**The mean nearest-neighbour distances of crystals that contain indium**

Using CP2K, the mean nearest-neighbour distances of 11 crystals that contain indium were calculated with PBE+D3(BJ). The results are set out in the table below. The mean atomic mass needs no calculation of this kind, since it follows from the formula alone.

| crystal | mean atomic mass (u) | mean nearest-neighbour distance (Å) |
|---|---|---|
| InBSbN (P3m1) | 65 | 1.9026 |
| Al4GaInN6 (Cm) | 31 | 1.9120 |
| MgAlInO4 (R3m) | 33 | 1.9477 |
| Ga2In4As5N (C2) | 82 | 2.3869 |
| GaInP2 (P-4m2) | 62 | 2.4253 |
| GaInP2 (P3m1) | 62 | 2.4323 |
| InCuSe2 (I-42d) | 84 | 2.4673 |
| Ga2In5As6P (R3m) | 85 | 2.5620 |
| In4SbAsP2 (P-4m2) | 90 | 2.6256 |
| In3Ag2 (P-3m1) | 112 | 2.8722 |
| In2Te5 (I4/m) | 124 | 2.8756 |

As a rule, though not always, the crystals whose mean nearest-neighbour distance is larger are also those whose mean atomic mass is higher. An exception is MgAlInO4: its mean nearest-neighbour distance is larger than that of InBSbN (1.9477 Å against 1.9026 Å), yet its mean atomic mass is lower (33 u against 65 u). The largest mean nearest-neighbour distance in the table belongs to In2Te5, at 2.8756 Å, and the smallest to InBSbN, at 1.9026 Å.